A table of maximum shift of a host atom and defect formation energy for point defects in crystals that contain lanthanum

The table below lists the maximum shift of a host atom and defect formation energy of 13 point defects in crystals that contain lanthanum, all calculated with r2SCAN in the unnamed plane-wave code.

| crystal | crystal structure | defect | max. shift of a host atom (Å) | defect formation energy (eV) |
|---|---|---|---|---|
| La3AlO | Pm-3m | H interstitial, cell of 41 atoms | 0.108 | -0.24 |
| LaNiBi | half-Heusler | Ni-on-Bi antisite, cell of 24 atoms | 0.126 | 3.65 |
| LaCu7O12 | Im-3 | O vacancy, cell of 39 atoms | 0.149 | 1.19 |
| LaMo6S8 | R-3 | Mo vacancy, cell of 29 atoms | 0.113 | 2.65 |
| La2O3 | C2/m | La interstitial, −2.4% biaxial strain in the (10-10) plane, cell of 31 atoms | 0.250 | 14.73 |
| La4BiSb3 | Pm-3m | Bi-on-Sb antisite, cell of 32 atoms | 0.024 | 0.44 |
| LaRu2As2 | I4/mmm | Ru interstitial, cell of 26 atoms | 0.420 | 1.92 |
| LaOs4As12 | Im-3 | As vacancy, cell of 33 atoms | 0.229 | 3.06 |
| LaPd2Sb2 | P4/nmm | O interstitial, cell of 31 atoms | 0.430 | -1.70 |
| LaIr3Ge2 | P6/mmm | La vacancy, cell of 35 atoms | 0.309 | 4.63 |
| LaLuY2O6 | P3m1 | Lu interstitial, cell of 31 atoms | 0.372 | 4.45 |
| LaS | rock salt | S vacancy, cell of 31 atoms | 0.036 | 5.29 |
| La2BiTe | I4_1/amd | La interstitial, cell of 33 atoms | 0.348 | 3.97 |

For defect formation energy, the extremes are the La interstitial in La2O3 (14.73 eV), with the highest value, and the O interstitial in LaPd2Sb2 (-1.70 eV), with the lowest value. For these crystals, defect formation energy and maximum shift of a host atom do not follow each other in any clear way. Every defect is neutral. The energies count atoms as exchanged with the pure elements.